Table of substitution energy and change in volume per atom for point defects in crystals that contain tellurium

Each of the 8 point defects in crystals that contain tellurium in the table has its substitution energy and change in volume per atom listed, as calculated with PET-OMat-S+D3(BJ) in UPET.

| crystal | crystal structure | defect | substitution energy (eV) | change in volume (%) |
|---|---|---|---|---|
| SbTe | P-3m1 | I-doped, cell of 48 atoms | -0.196 | 0.4 |
| MoTeSe | P-6m2 | Sb-doped, cell of 24 atoms | 0.802 | -0.5 |
| Sb2Te3 | R-3m | Lu-doped, cell of 35 atoms | -2.906 | 0.5 |
| Hg3TeS2 | P3m1 | Mn-doped, cell of 24 atoms | -0.625 | -1.9 |
| HgTe | zinc blende | Si-doped, cell of 54 atoms | 1.532 | -1.0 |
| Bi3SbTe6 | R3m | Br-doped, cell of 30 atoms | -0.726 | 0.1 |
| Sb4Te3Se3 | P-1 | Ge-doped, cell of 30 atoms | -0.058 | -1.5 |
| ZnCdTeSe | R3m | Bi-doped, cell of 28 atoms | 1.150 | 2.8 |

Sorting the crystals by substitution energy leaves the changes in volume per atom without a clear trend. The largest change in volume per atom in the table belongs to Bi-doped ZnCdTeSe, at 2.8 %. At the other end is Mn-doped Hg3TeS2, with -1.9 %.

The defects are neutral, and their energies refer to atoms exchanged with the pure elements.